Using Quantum ESPRESSO at the PBE level, the band gap and formation energy were obtained for 8 crystals of space group I-4m2 that contain selenium. They are listed below. The mean atomic mass is fixed by the formula and is not an output of the calculations.

| crystal | band gap (eV) | mean atomic mass (u) | formation energy (eV/atom) |
|---|---|---|---|
| CdHgTeSe | 0.00 | 130 | -0.3315 |
| ZnHg4Se5 | 0.00 | 126 | -0.2865 |
| HfTiSe4 | 0.00 | 90 | -1.0321 |
| Hg5Te3Se2 | 0.00 | 154 | -0.1562 |
| Cd5Te3Se2 | 0.40 | 110 | -0.5043 |
| Zn5Te3Se2 | 0.89 | 87 | -0.5360 |
| Zn5Te2SeS2 | 0.91 | 73 | -0.6239 |
| Mg5Se3S2 | 2.70 | 42 | -1.3153 |

On the whole, the band gap is smaller where the mean atomic mass is higher. The tendency does not hold for Cd5Te3Se2 and HfTiSe4. Although Cd5Te3Se2 has the higher mean atomic mass of the two (110 u, 90 u), its band gap of 0.40 eV is larger than the 0.00 eV of HfTiSe4.

The band gap decreases steadily down the group in Zn5Te3Se2 0.89 eV, Cd5Te3Se2 0.40 eV, Hg5Te3Se2 0.00 eV. For the 3 crystals that contain mercury, the mean band gap is 0.00 eV. The remaining crystals give 0.98 eV.